**Table of maximum atomic spin moment and density of states near the Fermi level: crystals of space group Cmmm that contain ruthenium**

For this sheet I ran r2SCAN calculations in VASP on 6 crystals of space group Cmmm that contain ruthenium. The table gives the resulting maximum atomic spin moment and density of states near the Fermi level. All structures were first relaxed with PBE, and I used them as they were. The column of mean atomic mass needs no calculation, since the formula determines it.

| crystal | mean atomic mass (u) | max. spin moment of an atom (μB) | DOS within 0.2 eV of the Fermi level (states/eV per atom) |
|---|---|---|---|
| TaRuO4 | 57.67 | 0.9 | 0.334 |
| Al2CoCuRu2 | 63.10 | 1.7 | 0.705 |
| CoRu | 80.00 | 2.1 | 0.988 |
| MnRuO4 | 36.67 | 2.8 | 0.620 |
| FeRu | 78.46 | 3.1 | 0.802 |
| Fe5Pt2Ru | 96.31 | 3.1 | 0.966 |

In most cases, the crystal with the higher mean atomic mass also has the higher density of states near the Fermi level. The tendency does not hold for TaRuO4 and MnRuO4: although the mean atomic mass of TaRuO4 (57.67 u) is higher than that of MnRuO4 (36.67 u), the density of states near the Fermi level of TaRuO4 (0.334 states/eV per atom) is lower than that of MnRuO4 (0.620 states/eV per atom). In this table CoRu has the highest density of states near the Fermi level, 0.988 states/eV per atom, and TaRuO4 the lowest, 0.334 states/eV per atom.